### Band gap, ionisation energy and electron affinity, calculated for films with (100) faces that contain oxygen

Using revPBE in SIESTA 5.4.2, the band gap, ionisation energy and electron affinity were calculated for 10 films with (100) faces that contain oxygen, and the results are tabulated below. Each structure had first been relaxed with PBE.

```
crystal          crystal structure    film  band gap (eV)  ionisation energy (eV)  electron affinity (eV)
SiGeO4(100)                   Cmmm  12.3 Å            2.5                   7.830                     5.3
NbAlO4(100)                   C2/m  11.7 Å            3.2                   7.466                     4.2
ZrO2(100)                   Pca2_1  10.6 Å            3.8                   6.691                     2.9
AlGaO3(100)                   C2/m   5.2 Å            2.3                   6.596                     4.3
SiGeN2O(100)                  P2_1   9.7 Å            2.9                   6.592                     3.7
ZrHfO4(100)                  I-4m2   8.0 Å            3.9                   6.474                     2.6
ZnSiO3(100)                   C2/m  10.0 Å            1.7                   6.234                     4.5
TaVO5(100)                  Pmn2_1   5.6 Å            1.5                   6.010                     4.5
HfO2(100)                 P4_2/nmc   3.6 Å            4.0                   5.962                     2.0
SrZrTiPbO6(100)                I-4  11.4 Å            2.6                   5.546                     3.0
```

The electron affinity of SiGeO4(100) is the largest in the table, at 5.3 eV, and that of HfO2(100) the smallest, at 2.0 eV. On the whole, the band gap falls as the electron affinity rises. NbAlO4(100) and SrZrTiPbO6(100) run against this: NbAlO4(100) has the larger electron affinity (4.2 eV against 3.0 eV), yet its band gap is larger, 3.2 eV against 2.6 eV. The mean electron affinity is 2.8 eV over the 3 crystals that contain zirconium and 4.1 eV over the remainder.